Calculated volume per atom and band gap of crystals that contain phosphorus

Using SCAN in VASP 6.6.1, the volume per atom and band gap were calculated for 12 crystals that contain phosphorus, and these values make up the table below.

| crystal | volume per atom (Å³) | band gap (eV) |
|---|---|---|
| NbP (I4_1md) | 15.83 | 0.00 |
| TaP (I4_1md) | 15.50 | 0.00 |
| Mo6As5P (P-62m) | 15.58 | 0.00 |
| Al2GaIn5Sb2P6 (Pm) | 25.50 | 0.00 |
| TaCr2WP4 (Amm2) | 13.50 | 0.00 |
| Al3Ga2InPN5 (Cm) | 12.96 | 0.00 |
| TiVP2 (Imm2) | 14.31 | 0.00 |
| CdGeAsP (I2_12_12_1) | 23.77 | 0.52 |
| B2PN (P-4m2) | 8.66 | 0.72 |
| Al3GaP4 (Pm) | 20.39 | 1.92 |
| Al2AsP (P3m1) | 21.58 | 2.05 |
| AlPO4 (I-4) | 15.28 | 6.45 |

In this table, the volume per atom and the band gap do not seem to be related in any clear way. The two ends of the range of volume per atom are Al2GaIn5Sb2P6, with the largest volume per atom of 25.50 Å³, and B2PN, with the smallest volume per atom of 8.66 Å³.